The following table holds calculated maximum atomic spin moment and gap between filled and empty levels for 13 point defects in crystals that contain silicon. The calculations used AM05 and were run in VASP. Before these calculations, the structures were relaxed with r2SCAN.

```
crystal     crystal structure                                      defect  max. spin moment of an atom (μB)  gap between filled and empty levels (eV)
SiN2                     Pa-3                   W-doped, cell of 48 atoms                             1.456                                       0.1
W2MoSi6                  C222                  Mn-doped, cell of 36 atoms                             1.069                                       0.0
ZrSiO4               I4_1/amd                  Ta-doped, cell of 48 atoms                             0.693                                       0.4
BaSi2                    Pnma                  Re-doped, cell of 24 atoms                             0.563                                       0.0
Sc2SiGeO7                  Cm                                     14.3% N                             0.531                                       0.3
SiGe3Sn2N8                R3m  Sn vacancy (6-fold site), cell of 27 atoms                             0.424                                       0.0
Mg2SiGeN4                P2_1                  Bi-doped, cell of 32 atoms                             0.417                                       0.1
Si3N4                   I-43d                   C-doped, cell of 28 atoms                             0.337                                       0.6
Ca2SiO4                I4/mmm                  Sb-doped, cell of 35 atoms                             0.288                                       0.0
Si3SnO8                  Immm                  Bi-doped, cell of 48 atoms                             0.245                                       0.0
Mg2SiO4                 P-3m1                  Sb-doped, cell of 42 atoms                             0.219                                       0.2
CdSiSnO5                 C2/c                  Ga-doped, cell of 32 atoms                             0.189                                       0.1
CdAg2SiS4              Pmn2_1                  Sb-doped, cell of 32 atoms                             0.148                                       0.0
```

Of the crystals in the table, W-doped SiN2 has the largest maximum atomic spin moment, 1.456 μB, and Sb-doped CdAg2SiS4 the smallest maximum atomic spin moment, 0.148 μB. In this table, the maximum atomic spin moment and the gap between filled and empty levels are not related in any clear way.